Calculation results for crystals that contain iron, maximum zone-centre phonon frequency without LO shift, mean nearest-neighbour distance and shear modulus

Calculations with MACE-MPA-0 in MACE gave the maximum zone-centre phonon frequency without LO shift, mean nearest-neighbour distance and shear modulus of 8 crystals that contain iron. These values are collected in the table.

<table>
<tr><th>crystal</th><th>structure</th><th>max. phonon at Γ, no LO shift (cm⁻¹)</th><th>mean nearest-neighbour distance (Å)</th><th>shear modulus (GPa)</th></tr>
<tr><td>MnAlFeAu</td><td>F-43m</td><td>271</td><td>2.6336</td><td>42.7</td></tr>
<tr><td>FeAuPt2</td><td>P4/mmm</td><td>170</td><td>2.7905</td><td>69.6</td></tr>
<tr><td>Li2Fe2AsP</td><td>P4mm</td><td>376</td><td>2.3864</td><td>39.7</td></tr>
<tr><td>Mn3Fe5</td><td>Im-3m</td><td>217</td><td>2.4406</td><td>82.3</td></tr>
<tr><td>FeCo7</td><td>Fmmm</td><td>221</td><td>2.4795</td><td>80.4</td></tr>
<tr><td>Fe3Co2Pd7</td><td>P-4m2</td><td>212</td><td>2.6885</td><td>79.4</td></tr>
<tr><td>Mg3FeF8</td><td>Cmmm</td><td>476</td><td>2.0223</td><td>44.3</td></tr>
<tr><td>Fe4Ni</td><td>R-3m</td><td>231</td><td>2.4703</td><td>76.7</td></tr>
</table>

Mg3FeF8 has the highest maximum zone-centre phonon frequency without LO shift in the table, at 476 cm⁻¹. FeAuPt2 has the lowest, at 170 cm⁻¹. In most pairs of crystals, the one with the larger mean nearest-neighbour distance has the lower maximum zone-centre phonon frequency without LO shift. Check MnAlFeAu and Mn3Fe5 for yourself. MnAlFeAu has the larger mean nearest-neighbour distance (2.6336 Å, against 2.4406 Å for Mn3Fe5), yet its maximum zone-centre phonon frequency without LO shift (271 cm⁻¹) is higher than that of Mn3Fe5 (217 cm⁻¹).